## Table of distance to the site's neighbours and change in volume per atom for point defects in crystals that contain titanium

For each of 11 point defects in crystals that contain titanium, the table shows the distance to the site's neighbours and change in volume per atom. These figures were computed with r2SCAN, using VASP 6.6.1.

| crystal | crystal structure | defect | mean distance to neighbours (Å) | change in volume (%) |
|---|---|---|---|---|
| Mg3Ti2O7 | Cmc2_1 | 25% V | 1.9349 | -0.8 |
| SrTiO3 | cubic perovskite | Nb-doped, cell of 40 atoms | 1.9712 | 1.3 |
| TiGeO4 | Cmmm | 12.5% N | 1.9859 | 2.3 |
| Hf3TiAl2C2 | P3m1 | W-doped, cell of 32 atoms | 2.1276 | -0.8 |
| ZrTi3Nb2N6 | P4/mmm | 4.17% C | 2.1343 | 0.2 |
| Ti5CN4 | R-3m | 20% Zr | 2.2427 | 5.4 |
| TiTa2CN2 | Pm | 25% B | 2.2494 | 0.9 |
| Ti8CN7 | Cmmm | 7.14% P | 2.3034 | 3.8 |
| TiTa2NbAl12 | Pmmm | Sc-doped, cell of 32 atoms | 2.8545 | 1.3 |
| ZrTi2 | P-6m2 | Mo-doped, cell of 36 atoms | 2.9123 | -1.0 |
| Ti | P6/mmm | 5.56% Sc | 2.9161 | 1.7 |

The distance to the site's neighbours is largest for Ti with 5.56% Sc, at 2.9161 Å, and smallest for Mg3Ti2O7 with 25% V, at 1.9349 Å. Knowing the change in volume per atom of a crystal here says little about its distance to the site's neighbours.